Calculated minimum optical phonon frequency and lattice parameter c for crystals of the CdI2 type

In this section we compare 11 crystals of the CdI2 type. With rev-vdW-DF2 in CP2K 2026.2, we calculate their minimum optical phonon frequency and lattice parameter c, which the table lists.

\begin{tabular}{lrr}
\hline
crystal & min. optical phonon at Γ (cm⁻¹) & c (Å) \\
\hline
Al2Ni & 165.7 & 6.0707 \\
PtS2 & 292.4 & 5.0138 \\
PtTe2 & 106.6 & 5.4382 \\
BaSn2 & 87.6 & 5.5464 \\
Ta2C & 126.2 & 4.9394 \\
NiTe2 & 81.8 & 5.4080 \\
NbSe2 & 144.4 & 6.2898 \\
IrSe2 & 149.7 & 5.1178 \\
VS2 & 243.4 & 5.7832 \\
HfTe2 & 87.7 & 6.7753 \\
CoTe2 & 107.1 & 5.6638 \\
\hline
\end{tabular}

In this table, the lattice parameter c and the minimum optical phonon frequency show no clear relation. At 6.7753 Å, the lattice parameter c of HfTe2 is the largest lattice parameter c in the table. The smallest lattice parameter c belongs to Ta2C, with 4.9394 Å.